### Crystals that contain tungsten: volume per atom, density and formation energy

Calculations with r2SCAN+D3(BJ) in VASP give the volume per atom, density and formation energy of the 6 crystals that contain tungsten listed in the table below.

| crystal | structure | volume per atom (Å³) | density (g/cm³) | formation energy (eV/atom) |
|---|---|---|---|---|
| W2SnSe2S4 | Cm | 20.574 | 6.9 | -0.520 |
| VW3Se8 | Imm2 | 20.340 | 8.4 | -0.648 |
| TaW2MoS8 | Pmm2 | 18.252 | 6.8 | -1.062 |
| NbReWMoS8 | Pmm2 | 17.901 | 6.3 | -0.946 |
| WMoS4 | Cm | 17.887 | 6.3 | -1.019 |
| ReWMo2S8 | Cm | 17.861 | 6.3 | -0.876 |

The density tends to follow the volume per atom. Crystals whose volume per atom is larger mostly show a higher density, though not in every case. Exceptions exist, and W2SnSe2S4 and VW3Se8 provide one. Although W2SnSe2S4 has the larger volume per atom of the two, 20.574 Å³ against 20.340 Å³, its density of 6.9 g/cm³ is lower than that of VW3Se8, 8.4 g/cm³. To obtain a density, one divides the mean atomic mass by the volume per atom. If the mass is given in u and the volume in Å³, the factor 1.6605 converts the result to g/cm³.